The density of states near the Fermi level, degree of spin polarisation near the Fermi level and net spin moment per atom of crystals of three elements

Here we have 11 crystals of three elements. For each one the table gives the density of states near the Fermi level, degree of spin polarisation near the Fermi level and net spin moment per atom. These are calculated values, from r2SCAN runs in VASP 6.6.1. The structures used here were not relaxed with the same method. They had been relaxed with PBEsol first.

<table>
<tr><th>crystal</th><th>structure</th><th>DOS within 0.2 eV of the Fermi level (states/eV per atom)</th><th>degree of spin polarisation (%)</th><th>net moment per atom (μB)</th></tr>
<tr><td>MnCrB8</td><td>C2/m</td><td>0.10</td><td>6.83</td><td>0.071</td></tr>
<tr><td>CoIr2Ru2</td><td>R3m</td><td>0.97</td><td>13.79</td><td>0.424</td></tr>
<tr><td>Al2CoNi3</td><td>P4mm</td><td>0.52</td><td>15.19</td><td>0.275</td></tr>
<tr><td>InFeO3</td><td>R-3c</td><td>0.33</td><td>29.08</td><td>0.913</td></tr>
<tr><td>GdYP2</td><td>R-3m</td><td>0.08</td><td>29.29</td><td>1.746</td></tr>
<tr><td>Fe6NiGe</td><td>P4/mmm</td><td>0.67</td><td>51.30</td><td>2.012</td></tr>
<tr><td>Co2TeO</td><td>P3m1</td><td>0.35</td><td>53.17</td><td>1.000</td></tr>
<tr><td>FeCoPd</td><td>P-3m1</td><td>0.67</td><td>60.10</td><td>1.686</td></tr>
<tr><td>ZnCo2Ni</td><td>P4/mmm</td><td>0.71</td><td>62.69</td><td>1.034</td></tr>
<tr><td>V2TeO2</td><td>I4_1md</td><td>0.75</td><td>72.90</td><td>0.644</td></tr>
<tr><td>K2OsBr6</td><td>Fm-3m</td><td>0.53</td><td>100.00</td><td>0.222</td></tr>
</table>

In this table, knowing the net spin moment per atom of a crystal tells you little about its degree of spin polarisation near the Fermi level. The two are not clearly linked. Which crystal has the largest net spin moment per atom? It is Fe6NiGe, at 2.012 μB. The smallest belongs to MnCrB8, at 0.071 μB. Compare two groups. Group one: the 3 crystals that contain iron, with a mean net spin moment per atom of 1.537 μB. Group two: the rest, with 0.677 μB.